# Overview of volume per atom and density for crystals of the Cu3Au type

I've put the volume per atom and density of 9 crystals of the Cu3Au type into the table below. The figures come from PBE calculations run in VASP 6.6.1. The mean atomic mass isn't a calculated result, of course: it follows directly from the formula.

```
crystal  volume per atom (Å³)  mean atomic mass (u)  density (g/cm³)
Ti3C                     12.8                  38.9             5.07
CuP3                     14.3                  39.1             4.54
Mn3Ag                    15.3                  68.2             7.38
TlRu3                    15.9                 126.9            13.29
CoGe3                    16.2                  69.2             7.09
Re3Bi                    17.2                 191.9            18.53
HfGe3                    18.4                  99.1             8.96
Zr3H                     19.1                  68.7             5.98
Dy3Re                    24.4                 168.4            11.48
```

The table suggests that the mean atomic mass tends to be higher in crystals whose volume per atom is larger, at least as a rule. Take Zr3H and TlRu3, which do not fit: the volume per atom of Zr3H is larger (19.1 Å³, against 15.9 Å³ for TlRu3), whilst its mean atomic mass is lower (68.7 u, against 126.9 u).